Formation energy, mean nearest-neighbour distance and density for a set of crystals that contain platinum

For this exercise I calculated the formation energy, mean nearest-neighbour distance and density of 20 crystals that contain platinum with PBE, running the unnamed code, and collected the results in the table below. Unlike the other columns, the mean atomic mass needs no calculation beyond the formula.

| crystal | formation energy (eV/atom) | mean nearest-neighbour distance (Å) | density (g/cm³) | mean atomic mass (u) |
|---|---|---|---|---|
| Pt2SiGe (P2_1/m) | -0.57 | 2.46 | 12.60 | 122.72 |
| Al3Ga3Co2Pt2 (Pm) | -0.56 | 2.47 | 8.75 | 79.81 |
| LuZrAuPt3 (Cm) | -0.94 | 2.83 | 15.55 | 174.73 |
| Pt5IrSi5Ge (Pm) | -0.58 | 2.45 | 12.81 | 115.06 |
| Ni2Pt2Si3Ge (Pm) | -0.52 | 2.38 | 9.66 | 83.05 |
| MnFePt (I4mm) | -0.08 | 2.61 | 12.53 | 101.95 |
| BaZnGaPt (R3m) | -0.60 | 2.78 | 7.76 | 116.88 |
| Pt6Si5Ge (Pm) | -0.57 | 2.46 | 12.68 | 115.29 |
| Zn4Ni2PdPt (Pmmm) | -0.39 | 2.58 | 10.58 | 85.05 |
| Cu6PdPt (Fm-3m) | -0.12 | 2.63 | 10.98 | 85.35 |
| Ti4Pt3RuSi8 (Pm) | -0.49 | 2.47 | 7.30 | 68.90 |
| PtRu11 (Pmm2) | 0.00 | 2.64 | 13.00 | 108.90 |
| CdPt3 (Cu3Au type) | -0.18 | 2.85 | 17.61 | 174.41 |
| PtRhPb4 (I422) | -0.10 | 2.98 | 13.16 | 187.80 |
| In2PdPt (C2/m) | -0.32 | 2.82 | 11.75 | 132.78 |
| Pt4Bi3Sb5 (R3) | -0.37 | 2.74 | 11.34 | 168.00 |
| La3GdPt4Bi4 (P-43m) | -1.03 | 2.98 | 10.93 | 182.52 |
| Cu6PtAs (Fm-3m) | -0.04 | 2.65 | 10.31 | 81.41 |
| Cu5Pt (C2/m) | -0.08 | 2.60 | 11.19 | 85.47 |
| TiNi2PtSi4 (Pm) | -0.43 | 2.36 | 7.01 | 59.08 |

No crystal in the table has a density above that of CdPt3 (17.61 g/cm³) or below that of TiNi2PtSi4 (7.01 g/cm³). I see a tendency for mean atomic mass and density to go up together, with some exceptions.

There are exceptions, such as La3GdPt4Bi4 and PtRu11: La3GdPt4Bi4 has the higher mean atomic mass (182.52 u against 108.90 u), yet its density is lower (10.93 g/cm³ against 13.00 g/cm³). The atoms in La3GdPt4Bi4 are heavier than those in PtRu11, yet La3GdPt4Bi4 is less dense. The larger volume per atom accounts for this: 27.725 Å³ against 13.913 Å³, and density is simply mean atomic mass over volume per atom.